Comparing volume per atom and density across crystals that contain scandium

For 9 crystals that contain scandium, the volume per atom and density were calculated with PBE. The calculations were done in VASP 6.6.1. The table shows the results. The calculations did not produce the mean atomic mass. It was worked out from the formula.

```
crystal  structure  mean atomic mass (u)  volume per atom (Å³)  density (g/cm³)
ScWF         P-6m2                  82.6                 17.02            8.059
ScBr       WC type                  62.4                 21.30            4.867
Sc3Cu        Fm-3m                  49.6                 20.67            3.985
ScS      rock salt                  38.5                 17.79            3.594
Sc3Al2        Cmcm                  37.8                 21.09            2.974
Sc3B2P      P6/mmm                  31.2                 17.86            2.905
Sc2AlN2       P6mm                  29.0                 16.78            2.868
ScSi5        P-4m2                  30.9                 22.66            2.264
Li2Sc       P6/mmm                  19.6                 19.27            1.690
```

- The largest volume per atom in the table belongs to ScSi5 (22.66 Å³). The smallest volume per atom belongs to Sc2AlN2 (16.78 Å³).
- There is no obvious pattern linking the density to the volume per atom in these data.
- We use a simple relation for density. It equals the mean atomic mass over the volume per atom. For units of u and Å³, the factor 1.6605 gives g/cm³.